### Crystals of space group P3m1 and their calculated elastic constant C11, elastic constant C12 and Young's modulus

Using tblite 0.8.0 with GFN1-xTB, the elastic constant C11, elastic constant C12 and Young's modulus were calculated for 12 crystals of space group P3m1, and the results are collected below.

```
crystal     C11 (GPa)  C12 (GPa)  Young's modulus (GPa)
TiGe3C4        292.61      107.5                 200.87
HfSi4C5        330.95      105.8                 124.21
SiGe3C2        159.76       74.2                  41.22
Si2Ge4SnPb      74.26       54.8                  42.18
SiSn2           88.32       53.9                  50.30
Ge3Sn4Pb        80.78       51.8                  44.63
Ge5Sn7          66.52       51.3                  36.47
SiGe11         120.91       50.8                  87.22
ZrW3Se5S3      157.75       42.6                  74.04
Si5Ge4Sn3      103.67       41.4                  74.14
NbW2MoS8       166.99       39.9                  58.39
W2Mo2TeS7      189.89       29.9                  92.55
```

Of all entries, the Young's modulus is highest for TiGe3C4, at 200.87 GPa, and lowest for Ge5Sn7, at 36.47 GPa. Crystals with a higher elastic constant C11 tend to have a higher Young's modulus as well. The tendency does not hold for SiGe3C2 compared with SiSn2. Although the elastic constant C11 of SiGe3C2 is higher, 159.76 GPa as opposed to 88.32 GPa, its Young's modulus of 41.22 GPa is lower than the 50.30 GPa of SiSn2. The comparison of NbW2MoS8 with SiGe11 yields a further exception. Of the two, NbW2MoS8 has the higher elastic constant C11, 166.99 GPa as opposed to 120.91 GPa. Its Young's modulus, however, is lower: 58.39 GPa for NbW2MoS8 against 87.22 GPa for SiGe11. Averaged over the 3 crystals that contain carbon, the Young's modulus is 122.10 GPa. For the remaining crystals the mean is 62.21 GPa.